**Computed densities of states near the Fermi level in crystals that contain carbon**

Here we consider 7 crystals that contain carbon and report their densities of states near the Fermi level, which were calculated at the PBEsol level with SIESTA. All calculations start from crystal structures that were first relaxed with PBE. Unlike the other columns, the mean atomic mass is fixed by the formula and needs no calculation.

```
crystal    structure  DOS within 0.2 eV of the Fermi level (states/eV per atom)  mean atomic mass (u)
Zr4ZnAlC2      P-6m2                                                       0.65                  60.2
TaNb3C3          R3m                                                       0.36                  70.8
Ta3W2C5       I4/mmm                                                       0.35                  97.1
CaGa2C2         P2/m                                                       0.33                  40.7
Ge3C          P6_3mc                                                       0.17                  57.5
Si6GeC          P3m1                                                       0.11                  31.6
Si6GeC            Cm                                                       0.04                  31.6
```

Among these crystals, Zr4ZnAlC2 has the highest density of states near the Fermi level, at 0.65 states/eV per atom, while Si6GeC (Cm) has the lowest, at 0.04 states/eV per atom. On the whole, the density of states near the Fermi level is higher where the mean atomic mass is higher, although the trend is not strict. An example of an exception is provided by Ta3W2C5 and Zr4ZnAlC2. The mean atomic mass is higher for Ta3W2C5 (97.1 u) than for Zr4ZnAlC2 (60.2 u), but the density of states near the Fermi level is lower for Ta3W2C5, at 0.35 states/eV per atom against 0.65 states/eV per atom. The 3 crystals that contain germanium have a mean density of states near the Fermi level of 0.11 states/eV per atom, compared with 0.42 states/eV per atom for the rest.